## Computed net spin moment per atom, volume per atom and density: crystals of two elements

For this exercise we took 10 crystals of two elements and calculated their net spin moment per atom, volume per atom and density with PBEsol, using VASP. The results are in the table. The mean atomic mass depended only on the formula, so it was not part of the calculated results.

| crystal | mean atomic mass (u) | net moment per atom (μB) | volume per atom (Å³) | density (g/cm³) |
|---|---|---|---|---|
| Fe3Ni2 (Fmmm) | 57.0 | 1.661 | 10.8 | 8.743 |
| Fe5Si3 (P6_3/mcm) | 45.4 | 0.891 | 11.0 | 6.886 |
| ZrCo (CsCl type) | 75.1 | 0.212 | 15.5 | 8.061 |
| CoIr3 (Cmmm) | 158.9 | 0.000 | 13.3 | 19.841 |
| Fe2Co (Fmmm) | 56.9 | 2.229 | 10.9 | 8.627 |
| Co7Ru (P4/mmm) | 64.2 | 1.135 | 10.6 | 10.024 |
| FePd (WC type) | 81.1 | 1.556 | 13.2 | 10.197 |
| GdCo2 (cubic Laves) | 91.7 | 0.004 | 14.4 | 10.561 |
| Fe4Co (C2/m) | 56.5 | 2.262 | 11.0 | 8.545 |
| CoPt2 (I4/mmm) | 149.7 | 0.873 | 13.6 | 18.230 |

As a rule, a higher mean atomic mass went along with a smaller net spin moment per atom in this table. The rule was a tendency, and it had exceptions. The trend breaks for Fe3Ni2 and Fe5Si3. Although the mean atomic mass of Fe3Ni2 is higher (57.0 u, compared with 45.4 u for Fe5Si3), the net spin moment per atom of Fe3Ni2 is larger (1.661 μB, compared with 0.891 μB).